The table lists 14 films that contain bismuth. For each one it gives the work function and surface energy. All values were calculated with PBEsol in VASP.

<table>
<tr><th>crystal</th><th>crystal structure</th><th>film</th><th>work function (eV)</th><th>surface energy (J/m²)</th></tr>
<tr><td>BiAs(100)</td><td>C2/m</td><td>7.2 Å</td><td>4.40</td><td>0.3</td></tr>
<tr><td>Bi2Se(10-10)</td><td>P-3m1</td><td>7.2 Å</td><td>3.95</td><td>0.4</td></tr>
<tr><td>NaBi(110)</td><td>P4/mmm</td><td>7.2 Å</td><td>3.78</td><td>0.5</td></tr>
<tr><td>Bi4Te2Se(11-20)</td><td>R-3m</td><td>8.8 Å</td><td>4.06</td><td>0.5</td></tr>
<tr><td>Bi4Te3(11-20)</td><td>R-3m</td><td>11.1 Å</td><td>4.29</td><td>0.5</td></tr>
<tr><td>YBi(001)</td><td>rock salt</td><td>12.5 Å</td><td>4.09</td><td>0.6</td></tr>
<tr><td>CuBiSeO(100)</td><td>P4/nmm</td><td>9.7 Å</td><td>4.25</td><td>0.6</td></tr>
<tr><td>Li4Ag2PbBi(11-20)</td><td>R3m</td><td>7.1 Å</td><td>4.00</td><td>0.7</td></tr>
<tr><td>Li4InAg2Bi(11-20)</td><td>R3m</td><td>9.3 Å</td><td>3.92</td><td>0.7</td></tr>
<tr><td>BaAgBi(11-20)</td><td>P6_3/mmc</td><td>7.4 Å</td><td>3.64</td><td>0.7</td></tr>
<tr><td>Pd2PtBi3(11-20)</td><td>R-3c</td><td>11.2 Å</td><td>4.25</td><td>0.8</td></tr>
<tr><td>ZnInNiBi(11-20)</td><td>P3m1</td><td>4.3 Å</td><td>4.20</td><td>0.8</td></tr>
<tr><td>Ni4BiAs3(100)</td><td>Imm2</td><td>7.3 Å</td><td>4.78</td><td>0.9</td></tr>
<tr><td>ScBi(110)</td><td>rock salt</td><td>10.5 Å</td><td>4.10</td><td>1.1</td></tr>
</table>

At the top for work function stands Ni4BiAs3(100), with 4.78 eV. At the bottom stands BaAgBi(11-20), with 3.64 eV. Knowing the work function of a crystal in this table tells you little about its surface energy. Similar work function does not mean similar surface energy. Bi4Te2Se(11-20) and ScBi(110) show this, with a work function of 4.06 eV and 4.10 eV but a surface energy of 0.5 J/m² and 1.1 J/m². The 3 crystals that contain silver have a mean work function of 3.85 eV. The others average 4.20 eV.